The table below lists the lattice parameter a, elastic constant C11 and elastic constant C13 of 9 crystals of space group P3m1 that contain sulfur. All values were calculated with PET-OMat-S in UPET.

```json
[
  {"crystal": "Zn2Be2SeS3", "a (Å)": 3.699, "C11 (GPa)": 122.2, "C13 (GPa)": 40.57},
  {"crystal": "MgCd2CuS4", "a (Å)": 4.036, "C11 (GPa)": 78.0, "C13 (GPa)": 41.26},
  {"crystal": "ZnCdHgS3", "a (Å)": 4.083, "C11 (GPa)": 84.1, "C13 (GPa)": 37.49},
  {"crystal": "Mg2Cu4Te3S3", "a (Å)": 3.939, "C11 (GPa)": 67.4, "C13 (GPa)": 43.42},
  {"crystal": "ZnCdSeS", "a (Å)": 4.122, "C11 (GPa)": 76.3, "C13 (GPa)": 34.67},
  {"crystal": "Cd6TeS5", "a (Å)": 4.278, "C11 (GPa)": 70.9, "C13 (GPa)": 33.81},
  {"crystal": "Zn2HgSeS2", "a (Å)": 4.041, "C11 (GPa)": 91.7, "C13 (GPa)": 35.62},
  {"crystal": "Zn5HgS6", "a (Å)": 3.900, "C11 (GPa)": 102.4, "C13 (GPa)": 39.62},
  {"crystal": "MgCdS2", "a (Å)": 4.129, "C11 (GPa)": 79.3, "C13 (GPa)": 38.44}
]
```

Among these crystals, the lattice parameter a is largest for Cd6TeS5 and smallest for Zn2Be2SeS3, with values of 4.278 Å and 3.699 Å respectively. In most cases, a crystal whose lattice parameter a is larger has an elastic constant C13 that is lower. The tendency does not hold for every pair. Compare MgCd2CuS4 and Zn5HgS6: MgCd2CuS4 has the larger lattice parameter a (4.036 Å against 3.900 Å), while its elastic constant C13 is higher (41.26 GPa against 39.62 GPa). If we separate the 5 crystals that contain cadmium from the rest, we find an average lattice parameter a of 4.130 Å for this group and 3.895 Å for the remaining crystals.

Whether all of these crystals can be made is a question that calculations of this kind do not answer. Some of them exist only on paper.